Calculations with MACE-MPA-0 in MACE 0.3.16 gave the formation energy and mean nearest-neighbour distance of 12 crystals that contain barium, which are collected in the table below.

```
crystal       structure  formation energy (eV/atom)  mean nearest-neighbour distance (Å)
Ba10Al10InSn       Pmm2                      -0.315                               3.1886
BaAlGe            P-6m2                      -0.479                               2.8941
Ba2ScNbS6         Fm-3m                      -1.591                               2.6705
BaTiSe3            P4mm                      -1.432                               2.6576
BaTiSe3            Amm2                      -1.435                               2.6202
BaZrSeO2         P4/mmm                      -2.563                               2.4560
Ba3PdO4          I4/mmm                      -2.095                               2.3388
BaSr2Hf3O9        P-3m1                      -3.523                               2.2409
Ba2TaAsO6         Fm-3m                      -2.615                               2.2177
BaSrTi2O6        P4/mmm                      -3.258                               2.1454
Ba2CaTi3O9       P4/mmm                      -3.223                               2.1383
BaCO3               R32                      -2.397                               1.5869
```

The formation energy ranged from -3.523 eV/atom for BaSr2Hf3O9 to -0.315 eV/atom for Ba10Al10InSn. The table showed a tendency for the formation energy to be higher in crystals where the mean nearest-neighbour distance was larger.

Compared with BaCO3, BaSr2Hf3O9 had a larger mean nearest-neighbour distance, 2.2409 Å against 1.5869 Å, and yet a lower formation energy, -3.523 eV/atom against -2.397 eV/atom, contrary to the tendency. A mean formation energy of -2.811 eV/atom was found for the 7 crystals that contain oxygen, against -1.050 eV/atom for the rest.